**Calculated volume per atom, longitudinal speed of sound and elastic constant C44 of crystals that contain hydrogen**

For 10 crystals that contain hydrogen, the table gives the volume per atom, longitudinal speed of sound and elastic constant C44 as PBEsol calculations in Quantum ESPRESSO 7.5 yield them.

| crystal | structure | volume per atom (Å³) | longitudinal speed of sound (km/s) | C44 (GPa) |
|---|---|---|---|---|
| K2PtH6 | Fm-3m | 14.385 | 2.938 | 9.84 |
| CaGaSiH | P3m1 | 16.440 | 5.840 | 41.13 |
| Na2GaH4ClO4 | P4/nmm | 12.104 | 4.672 | 22.57 |
| CsCdH3 | cubic perovskite | 15.171 | 3.744 | 37.06 |
| Mg2FeH6 | Fm-3m | 7.080 | 7.667 | 63.09 |
| NaHF2 | I4/mcm | 9.897 | 5.045 | 11.12 |
| Pb2HN | R-3m | 16.800 | 3.001 | 28.36 |
| Sr2FeH6 | Fm-3m | 10.973 | 5.051 | 30.02 |
| ZrTi3H8 | I4/mmm | 7.468 | 6.352 | 23.35 |
| KHBr2 | I4/mcm | 26.880 | 2.749 | 5.40 |

- At the top of the range in longitudinal speed of sound stands Mg2FeH6 with 7.667 km/s. At the bottom stands KHBr2 with 2.749 km/s.
- The table shows a tendency for the longitudinal speed of sound to decrease as the volume per atom increases.
- One exception involves CaGaSiH and Na2GaH4ClO4. Although CaGaSiH has the larger volume per atom, with 16.440 Å³ against 12.104 Å³, its longitudinal speed of sound of 5.840 km/s is higher than that of Na2GaH4ClO4, 4.672 km/s.